Arsenic-doped crystals: substitution energy and distance to the site's neighbours

The table lists the substitution energy and distance to the site's neighbours of 15 arsenic-doped crystals, calculated with PET-OMat-S in UPET.

| crystal | crystal structure | defect | substitution energy (eV) | mean distance to neighbours (Å) |
|---|---|---|---|---|
| CoSi | P2_13 | As-doped, cell of 32 atoms | 1.557 | 2.5812 |
| Si7C | R3 | As-doped, cell of 32 atoms | -1.041 | 2.4595 |
| Cu2HgSiTe4 | I-42m | As-doped, cell of 32 atoms | 0.369 | 2.4363 |
| Si3C | P-4m2 | As-doped, +1.2% biaxial strain in the (001) plane, cell of 32 atoms | -0.007 | 2.3417 |
| NaPt2Se3 | P6_3mc | As-doped, cell of 24 atoms | 0.789 | 2.4765 |
| Ge2TeSe | R3m | As-doped, cell of 28 atoms | 0.449 | 2.8372 |
| Ag3SbS3 | R3c | As-doped, cell of 42 atoms | 0.276 | 2.3154 |
| Si3Ge4Sn | Amm2 | As-doped, cell of 32 atoms | -0.055 | 2.5357 |
| Si4Ge2SnC3 | P3m1 | As-doped, cell of 30 atoms | 0.970 | 2.3306 |
| Cu | fcc | As-doped, cell of 27 atoms | 0.206 | 2.6004 |
| NbPt2Si3 | Pmc2_1 | As-doped, cell of 24 atoms | 0.689 | 2.6909 |
| Si5GeSn2 | Cmm2 | As-doped, cell of 32 atoms | 0.015 | 2.5948 |
| GaSe | – | As-doped, sheet, cell of 36 atoms | 1.232 | 2.4429 |
| Ge | diamond | As-doped, cell of 32 atoms | 0.136 | 2.5474 |
| Ag4SeS | Amm2 | As-doped, cell of 24 atoms | 1.162 | 2.5794 |

In this table the substitution energy and the distance to the site's neighbours show no clear relation. All defects are neutral. Their energies refer to atoms exchanged with the pure elements.